Each row holds one of 14 point defects in crystals that contain nitrogen. The columns give change in volume per atom and distance to the site's neighbours. The values come from calculations with PET-OMat-S in UPET.

| crystal | crystal structure | defect | change in volume (%) | mean distance to neighbours (Å) |
|---|---|---|---|---|
| Si3Ge3N8 | R3 | C-doped, cell of 28 atoms | 1.00 | 1.87 |
| SiN2 | Pa-3 | Tl-doped, cell of 48 atoms | 3.99 | 2.17 |
| ScGaN2 | R-3m | Ti-doped, cell of 28 atoms | -0.94 | 2.14 |
| Zr2HfN3 | P-3m1 | Ta-doped, cell of 24 atoms | -1.10 | 2.25 |
| InB2N3 | Cmc2_1 | Be-doped, cell of 48 atoms | 1.14 | 1.78 |
| HfN | rock salt | S-doped, cell of 32 atoms | 3.21 | 2.46 |
| Ta2NbN3 | P-6 | 16.7% Ti | -0.59 | 2.18 |
| AlN | zinc blende | 6.25% Zn | 1.29 | 2.04 |
| ZrHfN2 | P3m1 | 25% Ta | -1.85 | 2.24 |
| Ge3N4 | Fd-3m | Zr-doped, cell of 28 atoms | 3.28 | 2.15 |
| ScN | P6_3/mmc | Pb-doped, cell of 32 atoms | 2.05 | 2.34 |
| Ga2InN3 | P3m1 | 25% Mg | 2.29 | 2.10 |
| Si3N4 | P6_3/m | C-doped, cell of 42 atoms | 0.89 | 1.81 |
| CuCSN | R3m | 25% Co | 0.50 | 1.90 |

In this table the distance to the site's neighbours and the change in volume per atom show no clear relation. At 3.99 %, Tl-doped SiN2 has the largest change in volume per atom in the table. At the other end stands ZrHfN2 with 25% Ta, with -1.85 %.